The electron affinity and band gap in this table belong to 14 films with (110) faces and result from calculations with HSE06@PBE in GPAW. All calculations use geometries relaxed beforehand with PBE.

```
crystal,crystal structure,film,electron affinity (eV),band gap (eV)
NaCl(110),rock salt,8.1 Å,1.79,5.6
CsTlBrCl(110),P4mm,13.7 Å,1.68,4.1
SnS2(110),I-42d,13.0 Å,4.84,2.5
InP(110),zinc blende,16.9 Å,4.08,1.5
In5Sb3P2(110),–,"12 Å, P at the surface",4.47,0.6
Y2Si2O7(110),C2/m,10.8 Å,1.77,5.9
LiI(110),rock salt,8.5 Å,1.96,4.7
HgTe(110),–,"14 Å, Te at the surface",4.56,0.7
MgHfN2(110),I-42d,6.9 Å,2.37,2.2
CdTe(110),zinc blende,9.4 Å,3.73,2.0
AlN(110),zinc blende,9.3 Å,2.78,3.8
ZnS(110),zinc blende,3.8 Å,3.06,3.9
BAs(110),zinc blende,15.3 Å,4.36,1.1
AlAs(110),–,"12 Å, As at the surface",4.05,1.7
```

The electron affinity is largest for SnS2(110), at 4.84 eV, and smallest for CsTlBrCl(110), at 1.68 eV. As the electron affinity rises, the band gap tends to fall. SnS2(110) does not fit this tendency: its electron affinity is larger than that of InP(110) (4.84 eV against 4.08 eV), yet its band gap is larger, 2.5 eV against 1.5 eV. You find a further exception in NaCl(110) and CsTlBrCl(110). Although NaCl(110) has the larger electron affinity, 1.79 eV compared with 1.68 eV for CsTlBrCl(110), its band gap of 5.6 eV is larger than the 4.1 eV of CsTlBrCl(110).